Results for oxygen vacancies: defect formation energy, maximum shift of a host atom, outward shift of the neighbours and gap between filled and empty levels

This table gives computed defect formation energy, maximum shift of a host atom, outward shift of the neighbours and gap between filled and empty levels for 9 oxygen vacancies. The calculations used r2SCAN+D3(BJ) as implemented in VASP.

| crystal | crystal structure | defect | defect formation energy (eV) | max. shift of a host atom (Å) | mean outward shift of neighbours (Å) | gap between filled and empty levels (eV) |
|---|---|---|---|---|---|---|
| HfO2 | CdI2 type | O vacancy, cell of 26 atoms | 7.4 | 0.05 | 0.01 | 1.15 |
| ZrO2 | CdI2 type | O vacancy, cell of 26 atoms | 7.2 | 0.07 | 0.01 | 0.70 |
| MgSn3O4 | Pmm2 | O vacancy (next to 2 Mg and 2 Sn), cell of 31 atoms | 5.3 | 0.14 | 0.01 | 0.00 |
| BaP2H4O4 | Ccce | O vacancy, cell of 43 atoms | 4.6 | 0.23 | −0.22 | 3.99 |
| SbOF | Pnma | O vacancy, cell of 23 atoms | 4.3 | 0.33 | −0.07 | 1.88 |
| Al2CdSnO6 | P-3m1 | O vacancy (next to 3 Al), cell of 29 atoms | 7.0 | 0.34 | −0.04 | 0.14 |
| AgNO2 | Imm2 | O vacancy, cell of 31 atoms | 2.3 | 0.63 | −0.37 | 0.41 |
| As3H5O10 | P-1 | O vacancy (site 2 of 5), cell of 35 atoms | 2.9 | 0.97 | −0.95 | 4.32 |
| Hg2SO4 | P2/c | O vacancy (site 1 of 2), cell of 27 atoms | 2.6 | 1.20 | −0.32 | 2.50 |

Crystals with a higher defect formation energy tend to have a larger outward shift of the neighbours. The trend is not strict. The O vacancy in BaP2H4O4 and the O vacancy in SbOF run against this trend. The O vacancy in BaP2H4O4 has the higher defect formation energy (4.6 eV against 4.3 eV). Yet its outward shift of the neighbours is smaller (−0.22 Å against −0.07 Å). Defect energies are for neutral defects. Atoms are exchanged with the pure elements.